# Films that contain gallium: electron affinity, band gap and ionisation energy

Here are 12 films that contain gallium with their electron affinity, band gap and ionisation energy. These values come from revPBE calculations run in GPAW. Before these calculations, the structures had been relaxed with a different method, PBEsol.

| crystal | crystal structure | film | electron affinity (eV) | band gap (eV) | ionisation energy (eV) |
|---|---|---|---|---|---|
| Sc2GaN3(010) | Immm | 4.5 Å | 2.518 | 1.338 | 3.86 |
| Ga2SbAs(11-20) | R3m | 10.4 Å | 3.883 | 0.579 | 4.46 |
| Li3Al2GaO6(100) | C2/m | 13.0 Å | 2.300 | 2.538 | 4.84 |
| Ga2InSbP2(11-20) | P3m1 | 4.1 Å | 3.411 | 1.717 | 5.13 |
| Ga5As3P2(010) | Cm | 3.9 Å | 3.381 | 1.771 | 5.15 |
| AlGa3As2P2(010) | Cm | 7.9 Å | 4.010 | 1.184 | 5.19 |
| Ga2AsP(11-20) | P3m1 | 5.9 Å | 4.315 | 0.967 | 5.28 |
| Al3Ga2AsP4(010) | Cm | 5.8 Å | 4.921 | 0.428 | 5.35 |
| Al2GaP3(11-20) | P3m1 | 7.7 Å | 4.108 | 1.384 | 5.49 |
| AgGaS2(110) | I-42d | 6.0 Å | 3.996 | 1.897 | 5.89 |
| AlGaS3(100) | C2/m | 22.7 Å | 5.141 | 0.946 | 6.09 |
| Ga2O3(0001) | R-3c | 6.7 Å | 3.812 | 3.271 | 7.08 |

Of all the entries, Li3Al2GaO6(100) has the smallest electron affinity (2.300 eV), while AlGaS3(100) has the largest (5.141 eV). As a rough rule, crystals with a larger electron affinity here tend to have a smaller band gap, though not in every case.

For AgGaS2(110) and Sc2GaN3(010), the electron affinity is 3.996 eV and 2.518 eV, and the band gap is 1.897 eV and 1.338 eV. Here the crystal with the larger electron affinity has the larger band gap, against the tendency. Although Ga2SbAs(11-20) and Ga2O3(0001) nearly match in electron affinity (3.883 eV, 3.812 eV), their band gap values of 0.579 eV and 3.271 eV are clearly apart.